### Crystals of space group P3m1 that contain tin and their computed density, volume per atom and formation energy

Below are density, volume per atom and formation energy of 18 crystals of space group P3m1 that contain tin. They come from PBEsol calculations run in VASP 6.6.1.

| crystal | density (g/cm³) | volume per atom (Å³) | formation energy (eV/atom) |
|---|---|---|---|
| Cu2Ag2Au3Sn2 | 12.697 | 17.02 | −0.02 |
| Cu5Au4Sn3 | 12.438 | 16.26 | 0.03 |
| Ag5Pd4Sn3 | 10.765 | 16.98 | −0.24 |
| Co7Ag2Sn3 | 9.833 | 13.85 | 0.15 |
| SiSnPbC | 7.280 | 20.87 | 0.53 |
| Sn2PbTe2Se | 7.142 | 30.18 | −0.36 |
| MnSnAsN | 6.140 | 17.75 | 0.12 |
| Zn3SnO4 | 5.945 | 13.23 | −1.32 |
| SiGe2Sn3C2 | 5.908 | 19.45 | 0.49 |
| Ge7Sn | 5.378 | 24.20 | 0.04 |
| Cd4Sn2Te3Se3 | 5.336 | 33.89 | −0.30 |
| Ge11Sn | 5.278 | 24.06 | 0.04 |
| Si2Sn5C | 5.278 | 26.02 | 0.62 |
| GeSnSeS | 5.254 | 23.89 | −0.28 |
| ZrSi3SnC3 | 4.762 | 14.39 | 0.29 |
| CsKSnF6 | 4.262 | 17.52 | −2.76 |
| Zn5SnS6 | 4.228 | 20.88 | −0.68 |
| Si4GeSn | 3.686 | 22.80 | 0.11 |

In these data, the formation energy does not follow the density in any clear way. The formation energy ranges from −2.76 eV/atom for CsKSnF6 to 0.62 eV/atom for Si2Sn5C.